Fermi velocity, volume per atom and density of states near the Fermi level calculated for crystals of space group Cmmm

The following table contains calculated values of Fermi velocity, volume per atom and density of states near the Fermi level for 6 crystals of space group Cmmm. The calculations were carried out in VASP with PBE.

| crystal | mean Fermi velocity (×10⁵ m/s) | volume per atom (Å³) | DOS within 0.2 eV of the Fermi level (states/eV per atom) |
|---|---|---|---|
| AlCu2Pt | 6.6 | 13.7 | 0.38 |
| TaMo3 | 6.7 | 16.4 | 0.48 |
| TaAg | 5.6 | 17.9 | 0.69 |
| FeCoNi2 | 3.2 | 11.1 | 0.80 |
| Fe2CoPt | 2.9 | 12.8 | 0.95 |
| V3Mn | 3.7 | 12.6 | 0.98 |

When the crystals are compared in pairs, the one with the larger volume per atom usually also has the higher Fermi velocity. Not all crystals follow the trend, as TaAg and AlCu2Pt show. The volume per atom is larger for TaAg (17.9 Å³ versus 13.7 Å³), but the Fermi velocity of TaAg, 5.6 ×10⁵ m/s, is lower than that of AlCu2Pt, 6.6 ×10⁵ m/s. The largest volume per atom in the table is found for TaAg (17.9 Å³), and the smallest volume per atom for FeCoNi2 (11.1 Å³).